Here we collect 11 films with (10-10) faces. For each one the table gives the density of states near the Fermi level, surface energy and mean nearest-neighbour distance, calculated with PBEsol using Quantum ESPRESSO 7.5.

```json
[
  {"crystal": "ZrTa2C3(10-10)", "crystal structure": "P-3m1", "film": "5.5 Å", "DOS within 0.2 eV of the Fermi level (states/eV per atom)": 0.540, "surface energy (J/m²)": 4.0, "mean nearest-neighbour distance (Å)": 2.04},
  {"crystal": "MoC(10-10)", "crystal structure": "NiAs type", "film": "10.0 Å", "DOS within 0.2 eV of the Fermi level (states/eV per atom)": 0.401, "surface energy (J/m²)": 2.5, "mean nearest-neighbour distance (Å)": 2.13},
  {"crystal": "NbC(10-10)", "crystal structure": "NiAs type", "film": "10.7 Å", "DOS within 0.2 eV of the Fermi level (states/eV per atom)": 0.493, "surface energy (J/m²)": 2.9, "mean nearest-neighbour distance (Å)": 2.18},
  {"crystal": "TiNbAlC(10-10)", "crystal structure": "P-3m1", "film": "5.3 Å", "DOS within 0.2 eV of the Fermi level (states/eV per atom)": 0.759, "surface energy (J/m²)": 2.8, "mean nearest-neighbour distance (Å)": 2.25},
  {"crystal": "Ta2V3Si(10-10)", "crystal structure": "P6_3/mmc", "film": "8.4 Å", "DOS within 0.2 eV of the Fermi level (states/eV per atom)": 1.056, "surface energy (J/m²)": 3.0, "mean nearest-neighbour distance (Å)": 2.49},
  {"crystal": "TiWGe(10-10)", "crystal structure": "P-62m", "film": "18.2 Å", "DOS within 0.2 eV of the Fermi level (states/eV per atom)": 0.787, "surface energy (J/m²)": 2.4, "mean nearest-neighbour distance (Å)": 2.55},
  {"crystal": "NiTe(10-10)", "crystal structure": "NiAs type", "film": "3.4 Å", "DOS within 0.2 eV of the Fermi level (states/eV per atom)": 0.678, "surface energy (J/m²)": 0.6, "mean nearest-neighbour distance (Å)": 2.58},
  {"crystal": "PdSe(10-10)", "crystal structure": "NiAs type", "film": "9.9 Å", "DOS within 0.2 eV of the Fermi level (states/eV per atom)": 0.562, "surface energy (J/m²)": 0.6, "mean nearest-neighbour distance (Å)": 2.58},
  {"crystal": "MnSe(10-10)", "crystal structure": "NiAs type", "film": "9.8 Å", "DOS within 0.2 eV of the Fermi level (states/eV per atom)": 0.585, "surface energy (J/m²)": 0.6, "mean nearest-neighbour distance (Å)": 2.58},
  {"crystal": "CuAuSb2(10-10)", "crystal structure": "P-3m1", "film": "14.9 Å", "DOS within 0.2 eV of the Fermi level (states/eV per atom)": 0.350, "surface energy (J/m²)": 0.5, "mean nearest-neighbour distance (Å)": 2.64},
  {"crystal": "CrPdSb2(10-10)", "crystal structure": "P-3m1", "film": "3.5 Å", "DOS within 0.2 eV of the Fermi level (states/eV per atom)": 0.658, "surface energy (J/m²)": 0.9, "mean nearest-neighbour distance (Å)": 2.65}
]
```

Crystals with a higher surface energy tend to have a smaller mean nearest-neighbour distance, though not in every case. An example that breaks the pattern: Ta2V3Si(10-10) (surface energy 3.0 J/m², mean nearest-neighbour distance 2.49 Å) and MoC(10-10) (surface energy 2.5 J/m², mean nearest-neighbour distance 2.13 Å). Although the surface energy of Ta2V3Si(10-10) is higher, its mean nearest-neighbour distance is larger. CrPdSb2(10-10) comes out on top in mean nearest-neighbour distance, at 2.65 Å, while ZrTa2C3(10-10) sits at the bottom with 2.04 Å.